# Films with (110) faces: ionisation energy, electron affinity and minimum direct gap

The data set covers 17 films with (110) faces. Their ionisation energy, electron affinity and minimum direct gap are computed values, from LDA calculations run in GPAW 26.7.0. Structures were taken as relaxed with PBE prior to the calculations reported here.

```
crystal         crystal structure                     film  ionisation energy (eV)  electron affinity (eV)  minimum direct gap (eV)
GeSnO4(110)                I4_1md                    9.4 Å                     8.2                    6.86                    1.383
Ga2SbP(110)                     –    9 Å, P at the surface                     5.1                    4.83                    0.406
SiO2(110)                  C222_1                   13.2 Å                     6.4                    4.83                    1.589
YSc2AlN4(110)                   –  10 Å, Al at the surface                     5.0                    4.64                    0.329
AlP(110)              zinc blende                    7.8 Å                     5.9                    4.56                    1.740
SiSe2(110)                  I-42d                    8.5 Å                     6.3                    4.55                    1.822
GaCuSe2(110)                I-42d                    8.0 Å                     5.4                    4.48                    0.936
AlSb(110)             zinc blende                   19.8 Å                     5.0                    4.36                    1.241
GaSb(110)             zinc blende                    8.8 Å                     4.8                    4.32                    0.756
CdTe(110)             zinc blende                    9.4 Å                     5.5                    4.31                    1.214
In5Sb2As3(110)                  –  11 Å, Sb at the surface                     4.6                    4.28                    0.286
SiS2(110)                       –   10 Å, S at the surface                     6.6                    4.17                    2.405
ZnS(110)              zinc blende                    7.7 Å                     6.3                    4.08                    2.229
Sn(110)                   diamond          4.7 Å, H-capped                     5.1                    3.99                    1.301
Si2Sn(110)                   Imma          9.7 Å, H-capped                     4.9                    3.83                    1.442
SiGe(110)             zinc blende         11.9 Å, H-capped                     4.6                    3.68                    0.918
SiC(110)              zinc blende          7.8 Å, H-capped                     5.3                    3.27                    2.123
```

SiS2(110) has the largest minimum direct gap of all entries, at 2.405 eV. At the other end is In5Sb2As3(110), with 0.286 eV. As a rule, though not without exception, a larger minimum direct gap is accompanied by a higher ionisation energy in this set. The trend does not hold for Si2Sn(110) and GaCuSe2(110). Although Si2Sn(110) has the larger minimum direct gap of the two (1.442 eV versus 0.936 eV), its ionisation energy of 4.9 eV is lower than that of GaCuSe2(110) (5.4 eV). The mean minimum direct gap is 0.672 eV for the 4 crystals that contain antimony and 1.495 eV for those that do not.